## Surface energy, ionisation energy, electron affinity and band gap in films that contain lanthanum, calculated values

Each row gives one of 11 films that contain lanthanum, with the surface energy, ionisation energy, electron affinity and band gap calculated with PBEsol in CP2K 2026.2.

| crystal | crystal structure | film | surface energy (J/m²) | ionisation energy (eV) | electron affinity (eV) | band gap (eV) |
|---|---|---|---|---|---|---|
| LaYO3(11-20) | P3m1 | 5.7 Å | 1.299 | 3.85 | 1.24 | 2.619 |
| LaLuO3(11-20) | P3m1 | 7.5 Å | 1.121 | 4.14 | 1.28 | 2.859 |
| KLaTiO4(100) | P4/nmm | 5.7 Å | 0.998 | 4.24 | 1.91 | 2.337 |
| LaYS3(11-20) | P3m1 | 6.7 Å | 0.795 | 4.30 | 2.38 | 1.927 |
| KLaTi2O6(100) | I-42m | 5.5 Å | 0.874 | 5.06 | 1.96 | 3.094 |
| LaCN2Cl(010) | P2_1/m | 8.0 Å | 0.723 | 5.58 | 2.21 | 3.373 |
| LaTaO4(001) | P2_1/c | 11.5 Å | 0.987 | 5.66 | 1.75 | 3.909 |
| LaGaO3(100) | Pnma | 8.3 Å | 1.219 | 6.09 | 3.50 | 2.589 |
| LaAlO3(11-20) | R-3c | 8.0 Å | 1.457 | 6.28 | 2.57 | 3.706 |
| LaNbO4(001) | I4_1/a | 8.8 Å | 0.762 | 6.87 | 2.99 | 3.878 |
| LaVO4(110) | I4_1/amd | 5.3 Å | 0.682 | 7.12 | 3.81 | 3.310 |

A higher ionisation energy mostly goes with a larger electron affinity. LaTaO4(001) runs against this: its ionisation energy is higher than that of LaYS3(11-20) (5.66 eV against 4.30 eV), yet its electron affinity is smaller (1.75 eV against 2.38 eV). The electron affinity ranges from 1.24 eV for LaYO3(11-20) to 3.81 eV for LaVO4(110).